For 8 crystals of space group P2_1 that contain nickel, the lattice parameter b, Poisson's ratio, shear modulus and lattice parameter a were calculated with UPET at the PET-OMat-S level. The results are given in the table.

| crystal | b (Å) | Poisson's ratio | shear modulus (GPa) | a (Å) |
|---|---|---|---|---|
| FeNiSi2 | 4.4640 | 0.2740 | 110 | 4.44 |
| Al2NiPt | 4.8000 | 0.2968 | 78 | 4.77 |
| Al2CoNi | 4.6004 | 0.3005 | 71 | 4.60 |
| Ni2SiGe | 4.5575 | 0.3949 | 33 | 4.65 |
| NiMoSi2 | 4.6417 | 0.3248 | 72 | 4.74 |
| Ni2Sb2PCl | 5.9220 | 0.3249 | 32 | 6.09 |
| NiRuSi2 | 4.6353 | 0.3087 | 93 | 4.60 |
| NiRuGe2 | 4.7956 | 0.3238 | 62 | 4.78 |

The lattice parameter a ranges from 4.44 Å for FeNiSi2 to 6.09 Å for Ni2Sb2PCl. A larger lattice parameter b is, in most cases, accompanied by a larger lattice parameter a. Not every pair fits. For NiRuSi2 the lattice parameter b is 4.6353 Å and the lattice parameter a is 4.60 Å. For Ni2SiGe they are 4.5575 Å and 4.65 Å. The lattice parameter a of NiRuSi2 is smaller, although its lattice parameter b is larger.